Point defects in crystals that contain molybdenum: density of states near the Fermi level, change in volume per atom and distance to the site's neighbours

For 18 point defects in crystals that contain molybdenum I have put together the density of states near the Fermi level, change in volume per atom and distance to the site's neighbours below. None of these numbers are measured. They come from PBE+D3(BJ) calculations run in GPAW 26.7.0.

```
crystal     crystal structure                                            defect  DOS within 0.4 eV of the Fermi level (states/eV per atom)  change in volume (%)  mean distance to neighbours (Å)
MoPI                   P6_3mc                                          12.5% Se                                                      0.235                -1.165                             2.55
V2Mo2Se3S5               P3m1                                          11.1% As                                                      0.392                -0.981                             2.54
TiMoSe4                 P-6m2                                          6.25% As                                                      0.450                -0.693                             2.54
TaMoSe3S                 P3m1  8.33% As, +1% biaxial strain in the (0001) plane                                                      0.394                -0.595                             2.61
VMoSe2S2                 P3m1                        As-doped, cell of 24 atoms                                                      0.420                -0.227                             2.53
Ta2WMoS8                 Pmm2                                          12.5% Cl                                                      0.234                -0.103                             2.50
TaMoSe4                 P-6m2                         I-doped, cell of 24 atoms                                                      0.405                 0.537                             2.74
Mo4Te3SeS4               P3m1                                            25% Cl                                                      0.298                 0.923                             2.55
ReMoSn2S8                Pmm2                        Bi-doped, cell of 24 atoms                                                      0.364                 1.205                             2.73
VMoSeS3                  P3m1                        Nb-doped, cell of 24 atoms                                                      0.275                 1.584                             2.48
TaMoSe2S2                P3m1                        Al-doped, cell of 24 atoms                                                      0.579                 1.598                             2.51
VMoTe2S2                P-6m2                                            25% Cl                                                      0.652                 1.769                             2.59
MoSnSe2S2                P3m1                        Sb-doped, cell of 24 atoms                                                      0.230                 1.984                             2.76
TaWMo2Se8               P-6m2                                            25% Sb                                                      0.263                 2.873                             2.77
ZrMoS4                   Pmma                                          12.5% Br                                                      0.478                 3.308                             2.66
MoTeSe                     Pm                                            25% Sb                                                      0.470                 3.434                             2.97
TaMoS4                  P-6m2                        In-doped, cell of 24 atoms                                                      0.588                 3.834                             2.57
ReMo3Se4S4                 Pm                                            25% Br                                                      0.206                 4.729                             2.85
```

Knowing the density of states near the Fermi level of a crystal here tells you little about its change in volume per atom.